### The formation energy and volume per atom of crystals of three elements

What follows is a table of 7 crystals of three elements with their formation energy and volume per atom, each value calculated with PBEsol in VASP 6.6.1.

| crystal | formation energy (eV/atom) | volume per atom (Å³) |
|---|---|---|
| CaFeO2 (P4/mmm) | -2.10 | 11.3 |
| SrNbO3 (P4/mbm) | -2.98 | 12.9 |
| Sc3NiPt2 (P-3m1) | -0.98 | 16.7 |
| La2Zn6Ge3 (P-62m) | -0.48 | 18.6 |
| LaRuSi (P6_3/mmc) | -0.63 | 20.9 |
| Ge3TeSe2 (Immm) | -0.17 | 22.9 |
| MgHg2Te3 (I-4m2) | -0.36 | 34.2 |

The volume per atom follows the formation energy fairly well, in the sense that crystals whose formation energy is higher mostly have a larger volume per atom too. CaFeO2 and SrNbO3 go against the trend. With a formation energy of -2.10 eV/atom, CaFeO2 lies above SrNbO3 at -2.98 eV/atom, while its volume per atom is smaller, at 11.3 Å³ against 12.9 Å³. Ge3TeSe2 comes out with the highest formation energy in the table (-0.17 eV/atom), and SrNbO3 with the lowest formation energy (-2.98 eV/atom).